We calculated the change in volume per atom and distance to the site's neighbours of 21 point defects in crystals that contain tantalum with MACE-MPA-0, using MACE 0.3.16, and collect the values below.

```
crystal    crystal structure                                                            defect  change in volume (%)  mean distance to neighbours (Å)
ScTaO4                  Cmmm  N-doped, −3% biaxial strain in the (100) plane, cell of 24 atoms                 0.510                             1.97
BaSrTa2O6             P4/mmm                                                           8.33% N                 0.141                             2.01
TaNb3C3                  R3m                                         V-doped, cell of 28 atoms                −1.183                             2.06
Mg2TaN3                 C2/m                                        Mo-doped, cell of 36 atoms                −0.128                             2.13
TaNb3V2N6               P3m1                                                           16.7% W                −1.111                             2.16
TaFePb2O6              Fm-3m                                        Ca-doped, cell of 40 atoms                 3.009                             2.17
TaNb5N6                 Pmm2                                                            20% Hf                 1.232                             2.24
TiTaC                   Imma                                                            25% Sc                 1.833                             2.24
ZrTa2C3                 C2/m                                                           12.5% W                −0.582                             2.25
Hf2Ta2VC5                R3m                                                             20% N                −1.083                             2.28
HfTaC2                  R-3m                                                             25% N                −1.321                             2.28
Hf3TaC4               P4/mmm                                        Mo-doped, cell of 32 atoms                −0.257                             2.28
TaNbC2                  R-3m                                         N-doped, cell of 28 atoms                −0.171                             2.30
HfTaNb4N6               Amm2                                         P-doped, cell of 24 atoms                 3.510                             2.37
TiTa2C3                P-3m1                                        Ge-doped, cell of 24 atoms                 4.710                             2.42
Ca2Ta2O7               Fd-3m                                        Se-doped, cell of 44 atoms                 3.554                             2.46
Ta2Ni3                P4/nmm                                         V-doped, cell of 40 atoms                −0.872                             2.56
TaNbP2                    Cm                                        Zr-doped, cell of 36 atoms                 0.936                             2.57
TaCo2Rh               P4/mmm                                                          12.5% Ni                −0.771                             2.62
Ta2Ni                 I4/mcm                                        Zn-doped, cell of 24 atoms                 0.880                             2.64
Ba2TaBiO6                R-3                                         K-doped, cell of 30 atoms                −1.270                             3.04
```

Sorting the crystals by distance to the site's neighbours gives no recognizable pattern in the change in volume per atom. No crystal in the table exceeds the change in volume per atom of Ge-doped TiTa2C3, and none falls below that of HfTaC2 with 25% N. TiTaC with 25% Sc and HfTaC2 with 25% N nearly match in distance to the site's neighbours (2.24 Å and 2.28 Å). In change in volume per atom they are clearly apart, with 1.833 % for TiTaC with 25% Sc and −1.321 % for HfTaC2 with 25% N.